Calculated outward shift of the neighbours and density of states near the Fermi level are given for 9 cobalt vacancies. The calculations used LDA and were run in VASP 6.6.1.

```
crystal     crystal structure                                                 defect  mean outward shift of neighbours (Å)  DOS within 0.4 eV of the Fermi level (states/eV per atom)
Fe3Co2Ni               P4/mmm                           Co vacancy, cell of 23 atoms                                -0.055                                                       1.15
Co3NiSi8               I4/mmm             Co vacancy (site 2 of 2), cell of 23 atoms                                -0.050                                                       0.26
AlCo2Pb2                P-3m1                           Co vacancy, cell of 29 atoms                                 0.013                                                       0.84
MnCo2Si               Heusler                           Co vacancy, cell of 31 atoms                                -0.093                                                       0.51
CoNiSi4                  R-3m                           Co vacancy, cell of 23 atoms                                -0.042                                                       0.25
TiCoNi2Si2             Pmc2_1                           Co vacancy, cell of 23 atoms                                -0.002                                                       0.76
TiTaCo6                P4/mmm   Co vacancy (next to 8 Co and 4 Ti), cell of 31 atoms                                -0.015                                                       1.23
Al8Co3                   C2/m  Co vacancy (next to 11 Al and 1 Co), cell of 32 atoms                                 0.024                                                       0.45
TiNbCo4                 F-43m                           Co vacancy, cell of 23 atoms                                -0.055                                                       1.41
```

Sorting the crystals by outward shift of the neighbours gives no systematic ordering of the density of states near the Fermi level. At the upper end of the outward shift of the neighbours range is the Co vacancy in Al8Co3 with 0.024 Å. At the lower end is the Co vacancy in MnCo2Si with -0.093 Å.